For 8 sheets that contain lead I ran PBE+D3(BJ) calculations in VASP. The table gives the resulting band gap and layer spacing.

| crystal | form | band gap (eV) | layer spacing (Å) |
|---|---|---|---|
| Al2GePbI2 | parallel, I over Al | 0.00 | 12.019 |
| SiPbAs2 | 2 layers | 0.00 | 8.720 |
| CdPbTe2 | 2 layers | 0.77 | 8.393 |
| HfPbPN | 3 layers | 0.00 | 7.266 |
| PbI2 | turned 180°, I over a deeper I | 2.45 | 7.038 |
| SnPb3O4 | 2 layers | 1.59 | 5.886 |
| SnPbO2 | 2 layers | 1.68 | 5.217 |
| MgPbO2 | 2 layers | 2.21 | 4.454 |

Al2GePbI2 has the largest layer spacing in the table, 12.019 Å. MgPbO2 has the smallest, 4.454 Å. Where the band gap is larger, the layer spacing is mostly smaller. PbI2 and SnPbO2 go against this. PbI2 has the larger band gap (2.45 eV against 1.68 eV), yet its layer spacing is larger: 7.038 Å against 5.217 Å. Averaged over the 3 crystals that contain oxygen, the layer spacing is 5.186 Å. For the others it is 8.687 Å.